## Crystals that contain sulfur: minimum optical phonon frequency and band gap

Listed here are 9 crystals that contain sulfur with their minimum optical phonon frequency and band gap, calculated at the PBEsol level using SIESTA 5.4.2.

| crystal | structure | min. optical phonon at Γ (cm⁻¹) | band gap (eV) |
|---|---|---|---|
| KLuS2 | R-3m | 102.19 | 2.04 |
| ZrSnS4 | Cmmm | -74.48 | 0.00 |
| LiZnAgS2 | I-4m2 | -40.20 | 0.52 |
| Hf2SN2 | P6_3/mmc | 53.53 | 0.75 |
| SrAg2S2 | P-3m1 | 74.09 | 0.88 |
| Na2YS2F | Cmmm | 74.25 | 1.33 |
| Hg2SnS3 | P-3m1 | 59.66 | 0.00 |
| InS | I4/mcm | -38.08 | 0.00 |
| LiBS2 | R3m | 128.01 | 0.77 |

A larger band gap usually goes together with a higher minimum optical phonon frequency in this table. LiZnAgS2 does not fit this tendency: its band gap is larger than that of Hg2SnS3 (0.52 eV against 0.00 eV), yet its minimum optical phonon frequency is lower (-40.20 cm⁻¹ against 59.66 cm⁻¹).

Negative entries in this table of phonon frequencies denote imaginary frequencies, and they show that the structure is not stable as given.